### Calculated formation energy, density and volume per atom for crystals that contain phosphorus

The 19 crystals that contain phosphorus in the table come with their formation energy, density and volume per atom. These are PBE+D3(BJ) results from VASP 6.6.1. The mean atomic mass is not a calculated result. It follows from the formula.

```
crystal              formation energy (eV/atom)  density (g/cm³)  mean atomic mass (u)  volume per atom (Å³)
Ga4PN3 (Imm2)                            -0.059              5.4                    44                 13.62
AlAgPCl (R3m)                            -0.414              4.4                    50                 18.95
TaFeP2I2 (P-6m2)                         -0.137              7.5                    92                 20.44
AgSbP2Se6 (C2)                           -0.120              5.1                    77                 25.00
P2Te3 (P2_1/c)                            0.188              5.2                    89                 28.14
NbAlP2Cl2 (P2/m)                         -0.467              3.7                    42                 19.00
AlPN2 (P-6m2)                            -0.008              2.9                    21                 12.17
LiPO3 (R3m)                              -2.007              1.9                    17                 15.31
TaBiPI (P3m1)                             0.087              9.4                   137                 24.13
V2AsPS6 (Cm)                             -0.565              3.4                    40                 19.29
Cu2PI (P3m1)                              0.118              5.6                    71                 21.29
CdHgPCl (R3m)                            -0.253              5.6                    95                 28.08
Al2SbPO8 (P222)                          -1.937              3.1                    28                 14.97
BPTe4 (I222)                              0.313              5.5                    92                 27.88
P2Te3 (Pnma)                              0.156              5.7                    89                 25.74
Al4B4AsP3N4 (P-6m2)                      -0.391              2.7                    23                 14.25
AlGaBP3 (P6_3mc)                          0.087              3.5                    33                 15.72
AlP3N4 (P-6m2)                            0.160              3.2                    22                 11.41
AsPS3 (C2/m)                             -0.160              3.5                    40                 19.45
```

Of all entries, P2Te3 (P2_1/c) has the largest volume per atom, 28.14 Å³. AlP3N4 has the smallest one, 11.41 Å³. On the whole, the mean atomic mass is higher in crystals whose volume per atom is larger. An example against the trend: P2Te3 (P2_1/c) has a volume per atom of 28.14 Å³, TaBiPI one of 24.13 Å³. The mean atomic mass of P2Te3 (P2_1/c) is 89 u, which is lower than 137 u for TaBiPI. 3 crystals in the table contain tellurium. Their mean volume per atom is 27.25 Å³, compared with 18.32 Å³ for the remaining ones.